For each of 12 crystals of four elements, the table gives the bulk modulus, band gap and maximum zone-centre phonon frequency without LO shift as calculated with PBEsol in the unnamed code.

| crystal | bulk modulus (GPa) | band gap (eV) | max. phonon at Γ, no LO shift (cm⁻¹) |
|---|---|---|---|
| In4I2BrCl (Cm) | 20.73 | 0.898 | 114.7 |
| GaIn3Sb2P2 (Cmm2) | 54.97 | 0.000 | 294.7 |
| K2TiSb2S6 (P-3) | 35.18 | 0.797 | 310.4 |
| CdCu2SiSe4 (Ama2) | 62.57 | 0.000 | 366.1 |
| AlGa5SbP5 (P3m1) | 75.59 | 0.000 | 431.1 |
| Na2InAgO2 (I4mm) | 40.21 | 0.000 | 532.5 |
| MgZnCuO3 (P3m1) | 137.12 | 0.000 | 562.0 |
| TiNi4PbO8 (F-43m) | 173.25 | 0.000 | 637.9 |
| ScIn2Cu3O6 (C2/m) | 137.42 | 1.105 | 665.1 |
| SrCaNb2O6 (P4/mmm) | 191.40 | 0.000 | 683.8 |
| Hf2WCN2 (P3m1) | 291.04 | 0.000 | 709.6 |
| Zn2AlInO5 (P6_3/mmc) | 169.31 | 1.573 | 717.2 |

Where the maximum zone-centre phonon frequency without LO shift is higher, the bulk modulus is mostly higher too. Na2InAgO2 and CdCu2SiSe4 run against this: Na2InAgO2 has the higher maximum zone-centre phonon frequency without LO shift (532.5 cm⁻¹ against 366.1 cm⁻¹), yet its bulk modulus is lower, 40.21 GPa against 62.57 GPa. A similar maximum zone-centre phonon frequency without LO shift does not mean a similar bulk modulus. For Hf2WCN2 and Zn2AlInO5 the maximum zone-centre phonon frequency without LO shift is 709.6 cm⁻¹ and 717.2 cm⁻¹, but the bulk modulus is 291.04 GPa and 169.31 GPa.